For 10 crystals that contain germanium, the minimum direct gaps were calculated with PBE in CP2K. The values are given below. Relaxation of the structures had been done with LDA in advance. Values of mean atomic mass follow directly from the chemical formula.

```
crystal             mean atomic mass (u)  minimum direct gap (eV)
ZrHfSiGeO8 (I-4m2)                  41.5                      5.2
Mg2SiGeO6 (R3)                      24.5                      5.1
Si2GeO6 (C222)                      25.0                      4.9
SiGeO4 (I4_1md)                     27.5                      3.2
GeO2 (rutile)                       34.9                      1.7
HfGe5N8 (I-4)                       46.7                      1.7
Hf2GeN4 (P2_1/m)                    69.4                      1.7
GeSn2N4 (P2_1/m)                    52.3                      0.9
YNbSiGeS8 (I-4m2)                   44.9                      0.7
Os4Si3Ge (R3)                      114.7                      0.6
```

Where the minimum direct gap is larger, the mean atomic mass is mostly lower. Hf2GeN4 and YNbSiGeS8 run against this. Hf2GeN4 has the larger minimum direct gap (1.7 eV against 0.7 eV), but its mean atomic mass, 69.4 u, is higher than the 44.9 u of YNbSiGeS8. The minimum direct gap ranges from 0.6 eV for Os4Si3Ge to 5.2 eV for ZrHfSiGeO8.